Crystals that contain oxygen: minimum direct gap and maximum zone-centre phonon frequency without LO shift

The table lists minimum direct gap and maximum zone-centre phonon frequency without LO shift for 7 crystals that contain oxygen. All values were calculated with WC in SIESTA.

| crystal | structure | minimum direct gap (eV) | max. phonon at Γ, no LO shift (cm⁻¹) |
|---|---|---|---|
| CuSbSeO | R3m | 1.1 | 287.0 |
| LiAlO2 | R-3m | 6.3 | 723.7 |
| WO3 | P6/mmm | 1.3 | 983.4 |
| Bi2SeO2 | I4/mmm | 1.3 | 443.8 |
| SnO2 | P4_2/mnm | 0.4 | 729.0 |
| ZnSiO3 | R32 | 3.8 | 802.8 |
| Li2O | antifluorite | 5.0 | 538.3 |

Knowing the maximum zone-centre phonon frequency without LO shift of a crystal here does not help to guess its minimum direct gap.